# Table of density of states near the Fermi level and formation energy: crystals of space group P3m1

Listed here are the density of states near the Fermi level and formation energy of 12 crystals of space group P3m1, as obtained from LDA calculations run in SIESTA 5.4.2. Mind that the mean atomic mass is not calculated here. It is fixed by the chemical formula.

| crystal | mean atomic mass (u) | DOS within 0.2 eV of the Fermi level (states/eV per atom) | formation energy (eV/atom) |
|---|---|---|---|
| SiC | 20.0 | 0.28 | 0.46 |
| Si3Ge2C | 40.3 | 0.13 | 0.32 |
| GaB2As2P | 45.4 | 0.11 | 0.00 |
| ZrNbTeS3 | 68.0 | 0.72 | −1.30 |
| HfTaVN3 | 75.4 | 0.55 | −1.84 |
| Ga3CoAu | 93.0 | 0.26 | −0.24 |
| TaWN2 | 98.2 | 0.72 | −0.93 |
| NbAsI | 98.2 | 0.83 | −0.44 |
| NbSbI | 113.9 | 0.83 | −0.28 |
| NbBiI | 142.9 | 1.16 | −0.20 |
| AuPb2SbTe5 | 152.3 | 0.68 | −0.13 |
| TaBiI | 172.3 | 0.75 | −0.08 |

The density of states near the Fermi level ranges from 0.11 states/eV per atom for GaB2As2P to 1.16 states/eV per atom for NbBiI. Crystals with a higher mean atomic mass mostly have a higher density of states near the Fermi level as well. The tendency does not hold for AuPb2SbTe5 and NbAsI. With 152.3 u against 98.2 u, AuPb2SbTe5 has the higher mean atomic mass, but with 0.68 states/eV per atom against 0.83 states/eV per atom, its density of states near the Fermi level is lower.